Calculated values of the mean nearest-neighbour distance and density are reported for 10 crystals of space group Pmn2_1. SevenNet 0.13.0 was used throughout, with SevenNet-l3i5 as the method.

<table>
<tr><th>crystal</th><th>mean nearest-neighbour distance (Å)</th><th>density (g/cm³)</th></tr>
<tr><td>CdSiO3</td><td>1.7191</td><td>3.8</td></tr>
<tr><td>ScTaO4</td><td>1.9246</td><td>4.0</td></tr>
<tr><td>Zn3WN4</td><td>1.9498</td><td>7.2</td></tr>
<tr><td>YTaO4</td><td>1.9548</td><td>4.1</td></tr>
<tr><td>LaTaO4</td><td>1.9786</td><td>4.3</td></tr>
<tr><td>TiFeB2</td><td>1.9993</td><td>5.6</td></tr>
<tr><td>ZnSnN2</td><td>2.0549</td><td>6.2</td></tr>
<tr><td>Ca2Zr2SO5</td><td>2.1989</td><td>4.2</td></tr>
<tr><td>NbWCN</td><td>2.2027</td><td>11.7</td></tr>
<tr><td>FeBiI</td><td>2.6275</td><td>9.1</td></tr>
</table>

Among the crystals considered, NbWCN has the highest density, at 11.7 g/cm³, while the lowest density, 3.8 g/cm³, is obtained for CdSiO3. On the whole, crystals with a higher density are found to have a larger mean nearest-neighbour distance. An exception is found for Zn3WN4 and Ca2Zr2SO5. The density of Zn3WN4 is higher (7.2 g/cm³ against 4.2 g/cm³), yet its mean nearest-neighbour distance is smaller (1.9498 Å against 2.1989 Å). The 5 crystals that contain oxygen have a mean density of 4.1 g/cm³, compared with 8.0 g/cm³ for the others.